For 19 crystals that contain carbon, the net spin moment per atom and formation energy were calculated with PBE, using VASP. The results are collected in the table that follows. The mean atomic mass is included for reference. It depends only on the formula and not on any calculation.

| crystal | mean atomic mass (u) | net moment per atom (μB) | formation energy (eV/atom) |
|---|---|---|---|
| Mn5In2C3 (R-3m) | 54.04 | 0.0 | 0.044 |
| Co5Ge3C (P6_3/mcm) | 58.29 | 0.0 | -0.022 |
| Ta3Mn2C (P4_132) | 110.79 | 0.0 | -0.160 |
| CaFeOs2C4 (Cmcm) | 65.55 | 0.0 | 0.778 |
| Ta6Cr3Ni3C2 (Imm2) | 102.98 | 0.0 | -0.333 |
| Sc3CoRh4C2 (P4/mbm) | 62.95 | 0.0 | -0.442 |
| ScVC2 (P6_3/mmc) | 29.98 | 0.0 | -0.527 |
| LuFe4C4 (P4_2/n) | 49.60 | 0.0 | 0.029 |
| CoBPC12 (Ima2) | 16.32 | 0.0 | 0.878 |
| Zr3V3C (Fd-3m) | 62.64 | 0.0 | -0.210 |
| MgFe3C2 (P6/mmm) | 35.98 | 0.0 | 0.077 |
| Nb2Cr2Ni2C (I-4m2) | 59.89 | 0.0 | -0.085 |
| LaFe4C4 (P4_2/nmc) | 45.59 | 0.2 | 0.216 |
| Sc3Fe5C2 (P4/mbm) | 43.81 | 0.2 | -0.128 |
| Ni8CN (Fm-3m) | 49.56 | 0.3 | 0.136 |
| Mn2Mo4C (Fd-3m) | 72.24 | 0.3 | -0.020 |
| NbCrCN (R3m) | 42.73 | 0.5 | -0.508 |
| Fe10Si6C (P-31m) | 43.47 | 0.8 | -0.363 |
| Mn6AlGaC2 (P4/mmm) | 45.04 | 0.8 | -0.202 |

The net spin moment per atom does not appear to follow the formation energy in any recognisable way here. Among these crystals, CoBPC12 has the highest formation energy, at 0.878 eV/atom, and ScVC2 the lowest, at -0.527 eV/atom. The 3 crystals that contain scandium have a mean formation energy of -0.366 eV/atom, the others one of 0.016 eV/atom.